We calculated the outward shift of the neighbours and maximum shift of a host atom of 12 point defects in crystals that contain sulfur with PBEsol. The calculations were run in VASP. The results are in the table.

```
crystal    crystal structure                                                                  defect  mean outward shift of neighbours (Å)  max. shift of a host atom (Å)
Pb4SeS3                Pm-3m                                      Se-on-S antisite, cell of 32 atoms                                 0.047                          0.048
Na2Be3S4               P-6m2                             Na vacancy (12-fold site), cell of 26 atoms                                -0.018                          0.087
SnPb2S3                P-3m1                              S vacancy (next to 6 Pb), cell of 23 atoms                                -0.071                          0.113
Li2GePbS4              I-42m                                            Pb vacancy, cell of 31 atoms                                 0.087                          0.162
PdS2                       –                               S-on-Pd antisite, sheet, cell of 24 atoms                                 0.108                          0.194
InAgS2                 I-42d                                            In vacancy, cell of 31 atoms                                -0.133                          0.212
MgZnCd2S4               P3m1  Zn vacancy, +0.5% biaxial strain in the (0001) plane, cell of 31 atoms                                 0.074                          0.299
CdPbSeS                  R3m                                            Se vacancy, cell of 27 atoms                                -0.081                          0.336
CrAgS2                   R3m                               S vacancy (6-fold site), cell of 27 atoms                                -0.193                          0.448
In2SeS                Pmn2_1              Se-on-In antisite (next to 1 In and 3 S), cell of 32 atoms                                 0.097                          0.471
Ba2Li2CS               P-6m2                                             C vacancy, cell of 23 atoms                                 0.494                          0.494
Ba2Ag2CS               P-6m2                                            Ba vacancy, cell of 23 atoms                                -0.322                          0.794
```

The maximum shift of a host atom does not tell us much about the outward shift of the neighbours in this table. There is no clear pattern.